Here we look at 7 crystals that contain indium. Their density, band gap and effective electron mass were calculated with PBEsol, using VASP 6.6.1, and are collected in the table.

| crystal | density (g/cm³) | band gap (eV) | electron mass (mₑ) |
|---|---|---|---|
| LaIn2N3 (P-3m1) | 7.971 | 0.3 | 0.1 |
| ScAl2In2N5 (I-4m2) | 5.056 | 1.1 | 0.2 |
| ScGaIn2O6 (P-3m1) | 5.998 | 1.7 | 0.3 |
| Al3In2BN6 (P1) | 5.154 | 2.3 | 0.3 |
| Sc2AlInN4 (Pmma) | 5.429 | 1.3 | 0.5 |
| Y7InO12 (Pm) | 5.780 | 2.9 | 0.9 |
| LaIn2BiO6 (Pmn2_1) | 8.105 | 2.8 | 1.0 |

Looking down the band gap column, the largest value belongs to Y7InO12 (2.9 eV) and the smallest to LaIn2N3 (0.3 eV). As a rule, the effective electron mass and the band gap rise together here, although the rule need not hold for every pair. Check Sc2AlInN4 and Al3In2BN6 for yourself. Sc2AlInN4 has the larger effective electron mass (0.5 mₑ, against 0.3 mₑ for Al3In2BN6), yet its band gap (1.3 eV) is smaller than that of Al3In2BN6 (2.3 eV). If we separate the 3 crystals that contain oxygen from the rest, the mean band gap is 2.5 eV for the first group and 1.2 eV for the second.